**Calculated work function and mean nearest-neighbour distance of films that contain rhodium**

For 8 films that contain rhodium, the work function and mean nearest-neighbour distance were computed at the r2SCAN level with VASP. The results are collected in the table.

```
crystal	crystal structure	film	work function (eV)	mean nearest-neighbour distance (Å)
RhB(10-10)	NiAs type	5.8 Å	4.4	2.0476
LiRh2As(110)	Heusler	6.2 Å	3.8	2.4860
RhO2(110)	rutile	9.5 Å	6.6	1.9387
AlRh3(0001)	P6_3/mmc	6.5 Å	4.8	2.6225
RhPb2(101)	I4/mcm	6.6 Å	4.0	2.7562
RhW(100)	Pmma	11.0 Å	4.9	2.6505
Zr2Rh(101)	I4/mcm	4.2 Å	3.6	2.5610
LaRhSi3(100)	I4mm	4.2 Å	4.1	2.5370
```

No systematic connection is found between the work function and the mean nearest-neighbour distance of the crystals listed.